Crystals of space group I-4m2 and their calculated mean nearest-neighbour distance and band gap

The mean nearest-neighbour distance and band gap given below for 8 crystals of space group I-4m2 come from calculations with LDA in GPAW.

| crystal | mean nearest-neighbour distance (Å) | band gap (eV) |
|---|---|---|
| AlGa2N3 | 1.9196 | 2.5 |
| AlGa2P3 | 2.3517 | 1.5 |
| AlGa2As3 | 2.4378 | 0.9 |
| AlGa2Sb3 | 2.6233 | 0.5 |
| Sc2GeTe4 | 2.8527 | 0.0 |
| GeBi2S4 | 2.6898 | 0.0 |
| InGeBiS4 | 2.6412 | 0.0 |
| GaIn2Sb3 | 2.7087 | 0.0 |

There is a general tendency for the mean nearest-neighbour distance to be smaller where the band gap is larger. The 4 crystals that contain aluminium have a mean band gap of 1.4 eV, compared with 0.0 eV for the others. Replacing one element by its heavier group neighbours lowers the band gap at each step: AlGa2N3 2.5 eV, AlGa2P3 1.5 eV, AlGa2As3 0.9 eV, AlGa2Sb3 0.5 eV. Calculated band gaps at the LDA level tend to be smaller than measured ones.